Listed are 15 crystals that contain oxygen with their band gaps, as calculated with PBE+D3 in SIESTA 5.4.2. Structures had previously been relaxed with PBEsol. The mean atomic mass is not a calculated result but follows from the chemical formula.

```
crystal,mean atomic mass (u),band gap (eV)
LuPO4 (I4_1/amd),44.99,6.01
SiO2 (rutile),20.03,5.05
MgSiO3 (C2/c),20.08,4.68
NaLaO2 (R-3m),48.47,4.06
SbPO4 (P2_1/m),36.12,3.61
AlGaO3 (Cm),28.94,3.15
AlGa2InO6 (R3),37.72,2.64
In2SiGeO7 (Cm),40.21,2.41
Al2GaInO6 (Cm),33.45,2.17
AlInO3 (Cm),37.96,2.09
Ge3SnO8 (Immm),38.72,0.98
Sr2Ca2Bi2O (Imm2),98.48,0.82
La2ZnO4 (I4/mmm),58.17,0.68
BeSiCO (Pmm2),16.28,0.60
Li2Mg2CO (R3m),15.08,0.00
```

No consistent connection between band gap and mean atomic mass appears in the table. Of the crystals listed, LuPO4 has the largest band gap (6.01 eV) and Li2Mg2CO the smallest band gap (0.00 eV).

Calculated with PBE+D3, band gaps usually fall below the measured values.